## Table of effective electron mass and band gap for crystals of three elements

For 8 crystals of three elements we computed the effective electron mass and band gap with SCAN in VASP 6.6.1, and the results are collected in the table. The crystal structures were relaxed beforehand with PBEsol, a different method from the one used for these values.

| crystal | structure | electron mass (mₑ) | band gap (eV) |
|---|---|---|---|
| Al5Sb4P | Imm2 | 0.40 | 0.9 |
| SiCO4 | P2_1 | 0.57 | 7.0 |
| SiSnS4 | C2 | 0.73 | 2.0 |
| HfTi3O8 | C222 | 0.72 | 2.7 |
| InBN2 | P3m1 | 0.19 | 1.0 |
| Si2CO6 | C222 | 0.53 | 6.4 |
| KFeSe2 | C2/c | 2.62 | 0.9 |
| SnSiO4 | Pc | 0.59 | 3.1 |

In this table the band gap and the effective electron mass show no clear relation to each other. The largest effective electron mass belongs to KFeSe2 (2.62 mₑ), the smallest effective electron mass to InBN2 (0.19 mₑ).